**Crystals that contain hafnium: effective electron masses**

Using VASP 6.6.1, the effective electron masses were calculated at the PW91 level for 11 crystals that contain hafnium, and the values are summarised in the following table. The crystal structures used in these calculations had previously been relaxed with PBEsol. Mean atomic masses were computed from the chemical formulae and do not depend on the calculations.

\begin{tabular}{lrrr}
\hline
crystal & structure & electron mass (mₑ) & mean atomic mass (u) \\
\hline
HfCd2SnO6 & Cm & 0.277 & 61.80 \\
SrHf2PbS6 & Amm2 & 0.410 & 84.42 \\
Y2HfSiO7 & Cm & 0.486 & 45.13 \\
Y2HfGeO7 & Cm & 0.499 & 49.18 \\
Y2ZrHfO7 & Cm & 0.502 & 50.87 \\
Sr2ZrHfO6 & P4/mcc & 0.679 & 54.09 \\
Sr2ZrHfO6 & P4/mbm & 0.680 & 54.09 \\
SrHf2PbO6 & Amm2 & 0.771 & 74.78 \\
Zr3HfO8 & R-3m & 0.848 & 48.35 \\
Zr2HfSnO8 & I-4 & 0.943 & 50.64 \\
ZrHfO4 & P2\_1 & 1.367 & 55.62 \\
\hline
\end{tabular}

The largest effective electron mass in the table is that of ZrHfO4 (1.367 mₑ), and the smallest is that of HfCd2SnO6 (0.277 mₑ). The effective electron mass gives no useful indication of the mean atomic mass for the crystals listed here. Crystals that contain zirconium, of which there are 6, show a mean effective electron mass of 0.837 mₑ, against 0.489 mₑ for the rest of the table.